# Computed c-axis phonon-limited resistivity at 300 K, electron–phonon coupling constant, bulk modulus and Young's modulus for crystals of space group P6_3/mmc that contain carbon

All entries in the table come from PBEsol calculations in the unnamed code and give the c-axis phonon-limited resistivity at 300 K, electron–phonon coupling constant, bulk modulus and Young's modulus of 12 crystals of space group P6_3/mmc that contain carbon.

\begin{tabular}{lrrrr}
\hline
crystal & c-axis phonon-limited resistivity at 300 K (μΩ cm) & electron–phonon coupling λ & bulk modulus (GPa) & Young's modulus (GPa) \\
\hline
TiAlMo2C2 & 84 & 0.459 & 234.1 & 350 \\
Zr2GaC & 102 & 0.334 & 137.7 & 228 \\
V2SnC & 42 & 0.577 & 147.6 & 208 \\
Ti3AlC2 & 62 & 0.186 & 168.1 & 320 \\
Hf2RuC & 25 & 0.768 & 202.4 & 247 \\
Ti3GaC2 & 68 & 0.220 & 173.5 & 322 \\
Nb2GaC & 42 & 0.381 & 193.5 & 293 \\
TiNb2AlC2 & 59 & 0.254 & 201.7 & 330 \\
Nb2AlC & 56 & 0.358 & 186.9 & 305 \\
Zr2HfC & 27 & 0.317 & 130.0 & 193 \\
Hf2GaC & 67 & 0.252 & 149.9 & 261 \\
Nb2SnC & 26 & 0.404 & 177.2 & 235 \\
\hline
\end{tabular}

Zr2HfC sits at the bottom of the bulk modulus range with 130.0 GPa, and TiAlMo2C2 at the top with 234.1 GPa. In most cases, the higher the bulk modulus, the higher the Young's modulus. The trend does not hold for Hf2RuC and Ti3GaC2, among others: Hf2RuC has the higher bulk modulus of the two (202.4 GPa against 173.5 GPa) but a lower Young's modulus (247 GPa against 322 GPa).